Substitution energy and change in volume per atom of point defects in crystals that contain magnesium

All values of substitution energy and change in volume per atom in this table come from PET-OMAD-S calculations performed with UPET on 21 point defects in crystals that contain magnesium.

```
crystal,crystal structure,defect,substitution energy (eV),change in volume (%)
MgAl2,I4_1/amd,"Si-doped, +1.5% biaxial strain in the (001) plane, cell of 24 atoms",-0.03,-0.594
MgSnAsP,I2_12_12_1,"In-doped, cell of 32 atoms",0.28,0.042
Mg,fcc,"Ga-doped, cell of 27 atoms",-0.22,-1.115
Mg4SiSnO8,F-43m,"Al-doped, cell of 28 atoms",0.72,0.069
MgZn2Te3,P3m1,"Se-doped, cell of 24 atoms",-0.32,-1.773
MgAlAu2,P6_3/mmc,"Sn-doped, cell of 32 atoms",0.76,1.666
MgZnO2,C2,"In-doped, cell of 36 atoms",0.99,2.426
Mg2Cd,Cmcm,"Pb-doped, cell of 36 atoms",0.29,1.475
MgAl3,Cmmm,"Sn-doped, cell of 32 atoms",0.46,0.839
Mg5Pb,P-62m,"Zn-doped, cell of 36 atoms",0.15,-1.046
Mg2Pt,antifluorite,"Sn-doped, cell of 24 atoms",-0.26,0.661
MgHg4Te5,I-4m2,"In-doped, cell of 30 atoms",-0.30,0.624
Li11Mg,P-6m2,"Cd-doped, cell of 48 atoms",-0.62,-1.342
Mg2AgPd,Cmmm,"Au-doped, +1.2% biaxial strain in the (110) plane, cell of 32 atoms",-0.74,-0.170
La2Mg17,P6_3/mmc,"Zn-doped, cell of 38 atoms",-0.12,-1.261
MgIn7,Fm-3m,"Cd-doped, cell of 32 atoms",0.31,0.286
Mg5Au,R32,"Cu-doped, cell of 24 atoms",1.40,-0.199
MgHgS2,R3m,"Ga-doped, +1.5% biaxial strain in the (0001) plane, cell of 28 atoms",-0.84,-0.650
MgAl2Cu,Cmcm,"Cd-doped, cell of 32 atoms",0.32,1.019
MgSnAs2,R3m,"In-doped, cell of 28 atoms",0.23,0.764
MgZn2,P6_3/mmc,"Pb-doped, cell of 36 atoms",0.90,2.060
```

Across the table, the change in volume per atom ranges from -1.773 % for Se-doped MgZn2Te3 to 2.426 % for In-doped MgZnO2. Crystals with a larger change in volume per atom tend to have a higher substitution energy as well. This does not hold for Pb-doped Mg2Cd compared with Cu-doped Mg5Au. With a larger change in volume per atom, 1.475 % versus -0.199 %, Pb-doped Mg2Cd nonetheless has a lower substitution energy, 0.29 eV versus 1.40 eV. All defects are treated as neutral. Their energies are given for atoms exchanged with the pure elements.